My calculations with PBEsol in Quantum ESPRESSO gave the transverse speed of sound, volume per atom, Poisson's ratio and elastic constant C11 of the 16 crystals of space group I-4m2 shown in the table.

| crystal | transverse speed of sound (km/s) | volume per atom (Å³) | Poisson's ratio | C11 (GPa) |
|---|---|---|---|---|
| Zn3Hg2Te5 | 1.7 | 30.6 | 0.326 | 77 |
| Cd2HgSeS2 | 1.6 | 26.1 | 0.372 | 86 |
| Ga3SbAs2 | 2.6 | 24.6 | 0.248 | 117 |
| AlIn2AsP2 | 2.7 | 24.4 | 0.292 | 123 |
| AlIn2P3 | 3.0 | 23.5 | 0.287 | 129 |
| Al2InAsP2 | 3.2 | 22.8 | 0.280 | 135 |
| Zn2BeSeS2 | 3.0 | 18.4 | 0.294 | 139 |
| Al2InAs2N | 2.7 | 19.0 | 0.319 | 148 |
| AlGa2P3 | 3.8 | 20.2 | 0.254 | 163 |
| MgZn2O3 | 2.9 | 11.8 | 0.364 | 215 |
| Al2InN3 | 4.2 | 12.0 | 0.288 | 330 |
| NbGaO4 | 3.0 | 12.2 | 0.378 | 330 |
| ZrSiGeSnO8 | 4.0 | 11.3 | 0.309 | 341 |
| InB2PN2 | 4.8 | 10.7 | 0.241 | 361 |
| AlB2PN2 | 7.2 | 9.3 | 0.195 | 469 |
| B3PN2 | 8.7 | 7.6 | 0.146 | 615 |

The volume per atom ranges from 7.6 Å³ for B3PN2 to 30.6 Å³ for Zn3Hg2Te5. When I compared the elastic constant C11 with the volume per atom, a higher elastic constant C11 was most of the time linked to a smaller volume per atom. For AlGa2P3 and Zn2BeSeS2, the relation is reversed. The elastic constant C11 of AlGa2P3 is higher (163 GPa against 139 GPa), but its volume per atom is larger (20.2 Å³ against 18.4 Å³). For the 3 crystals that contain boron, I got a mean volume per atom of 9.2 Å³, compared with 19.8 Å³ for all other crystals in the table.